Below are 10 crystals that contain titanium. Their mean nearest-neighbour distance and density come from calculations with PBEsol in VASP. Unlike the other columns, the mean atomic mass is not calculated. It is taken from the formula.

```
crystal      structure  mean atomic mass (u)  mean nearest-neighbour distance (Å)  density (g/cm³)
TiAl2W            Cmmm                 71.42                                2.732             7.77
RbTiPBr2         P-6m2                 64.82                                2.647             3.72
TiAlCoIr          Pmmm                 81.50                                2.581            10.28
TiNb3Al2Rh6      P-3m1                 83.17                                2.555             9.34
TiIrGe2         Pmn2_1                 96.34                                2.509            10.10
TiV3Cr8          P-4m2                 51.39                                2.480             6.92
HfTiNbN3          Cmcm                 60.21                                2.157             9.56
SrMgHfTiO6        Pmmm                 43.43                                2.116             5.80
TiMoN               C2                 52.61                                2.032             7.40
TiSiO4            P321                 23.32                                1.696             2.06
```

The mean nearest-neighbour distance is largest for TiAl2W, at 2.732 Å. It is smallest for TiSiO4, at 1.696 Å. Crystals with a higher mean atomic mass mostly have a larger mean nearest-neighbour distance as well. This is a trend, not a strict rule. The trend does not hold for TiIrGe2 and TiAl2W. TiIrGe2 has a mean atomic mass of 96.34 u and TiAl2W one of 71.42 u. Still, the mean nearest-neighbour distance of TiIrGe2 is smaller: 2.509 Å against 2.732 Å.